I computed the ionisation energy and band gap for 10 films with (001) faces with HSE06@PBE, using GPAW, and collect the results in the following table. All structures were first relaxed with PBE, and I used them as they were.

| crystal | crystal structure | film | ionisation energy (eV) | band gap (eV) |
|---|---|---|---|---|
| WSBr(001) | F-43m | 5.0 Å | 4.67 | 1.09 |
| NaSb(001) | P2_1/c | 16.7 Å | 3.76 | 1.15 |
| KSbSe2(001) | P2/c | 12.5 Å | 5.31 | 1.68 |
| RbH(001) | rock salt | 12.1 Å | 4.26 | 3.59 |
| ZrO2(001) | I4_1/amd | 13.5 Å | 7.14 | 5.04 |
| LiAlO2(001) | P4_12_12 | 4.7 Å | 7.35 | 5.08 |
| NaBr(001) | rock salt | 9.1 Å | 7.26 | 5.31 |
| SrMoO4(001) | I4_1/a | 6.1 Å | 8.32 | 5.66 |
| SiO2(001) | P4_2/mnm | 5.4 Å | 9.27 | 6.03 |
| MgF2(001) | rutile | 6.2 Å | 10.19 | 8.37 |

In most cases, the crystal with the higher ionisation energy also has the larger band gap. The tendency does not hold for WSBr(001) and NaSb(001): although the ionisation energy of WSBr(001) (4.67 eV) is higher than that of NaSb(001) (3.76 eV), the band gap of WSBr(001) (1.09 eV) is smaller than that of NaSb(001) (1.15 eV). Of the crystals in the table, 4 contain oxygen. Their mean ionisation energy is 8.02 eV, against 5.91 eV for the remaining ones.